**Worked example: effective electron mass, lattice parameter c and band gap of crystals of space group C222 that contain oxygen**

Consider the following 13 crystals of space group C222 that contain oxygen. Their effective electron mass, lattice parameter c and band gap were calculated using VASP 6.6.1 at the r2SCAN level, and the results are given in the table.

\begin{tabular}{lrrr}
\hline
crystal & electron mass (mₑ) & c (Å) & band gap (eV) \\
\hline
ZrHf2TiO8 & 0.97 & 5.58 & 3.46 \\
Hf3TiO8 & 1.03 & 5.56 & 3.50 \\
Zr2TiSnO8 & 3.24 & 5.57 & 3.63 \\
ZrHfGe2O8 & 0.55 & 5.40 & 3.63 \\
Zr2HfSiO8 & 0.94 & 5.48 & 3.91 \\
HfSi2GeO8 & 0.60 & 5.19 & 4.29 \\
ZrHf2SiO8 & 0.82 & 5.49 & 4.52 \\
Zr3HfO8 & 0.65 & 5.67 & 4.57 \\
Hf3SnO8 & 0.76 & 5.62 & 4.80 \\
ZrHf3O8 & 0.65 & 5.64 & 4.84 \\
Si2GeO6 & 0.54 & 5.66 & 5.36 \\
HfSi2O6 & 0.56 & 5.97 & 5.53 \\
ZrSi2O6 & 0.60 & 6.00 & 5.59 \\
\hline
\end{tabular}

Of all the crystals listed, ZrSi2O6 has the largest lattice parameter c (6.00 Å) and HfSi2GeO8 the smallest (5.19 Å). Crystals with a larger band gap tend, on the whole, to have a larger lattice parameter c as well. Compare HfSi2GeO8 with ZrHf2TiO8. The band gap of HfSi2GeO8 is larger (4.29 eV against 3.46 eV), while its lattice parameter c is smaller (5.19 Å against 5.58 Å).